The table lists the linear thermal expansion coefficient at 300 K, maximum zone-centre phonon frequency without LO shift, Grüneisen parameter and heat capacity at 300 K of 11 crystals that contain palladium. All values were calculated with PET-OMAD-S in UPET.

| crystal | structure | linear thermal expansion at 300 K (×10⁻⁶/K) | max. phonon at Γ, no LO shift (cm⁻¹) | Grüneisen parameter at 300 K | isobaric heat capacity at 300 K (J/(K·mol of atoms)) |
|---|---|---|---|---|---|
| PdS | P4_2/mmc | 8.7 | 412 | 1.20 | 22.2 |
| NbPdSi | Pnma | 9.2 | 378 | 2.10 | 22.9 |
| CaPd5 | P6/mmm | 10.2 | 283 | 1.81 | 24.2 |
| PdBiSe | P2_13 | 10.6 | 179 | 1.56 | 24.5 |
| PdSi | Pnma | 10.7 | 382 | 1.95 | 23.0 |
| Hg2Pd | P4/mmm | 13.1 | 177 | 1.69 | 24.9 |
| Ca2CdPd2 | Immm | 13.7 | 207 | 1.40 | 24.5 |
| CuPdSb2 | P-3m1 | 14.2 | 220 | 1.99 | 24.8 |
| InAuPd2 | P-3m1 | 15.3 | 218 | 2.62 | 25.1 |
| LiPd2Sn | Heusler | 15.6 | 358 | 2.17 | 23.8 |
| LiPd | CsCl type | 19.9 | 388 | 1.75 | 22.1 |

The heat capacity at 300 K and the maximum zone-centre phonon frequency without LO shift tend to move in opposite directions. A higher heat capacity at 300 K usually comes with a lower maximum zone-centre phonon frequency without LO shift. Not every pair fits. For InAuPd2 the heat capacity at 300 K is 25.1 J/(K·mol of atoms) and the maximum zone-centre phonon frequency without LO shift is 218 cm⁻¹. For PdBiSe they are 24.5 J/(K·mol of atoms) and 179 cm⁻¹. The maximum zone-centre phonon frequency without LO shift of InAuPd2 is higher, although its heat capacity at 300 K is higher. The highest maximum zone-centre phonon frequency without LO shift belongs to PdS, at 412 cm⁻¹. The lowest maximum zone-centre phonon frequency without LO shift belongs to Hg2Pd, at 177 cm⁻¹.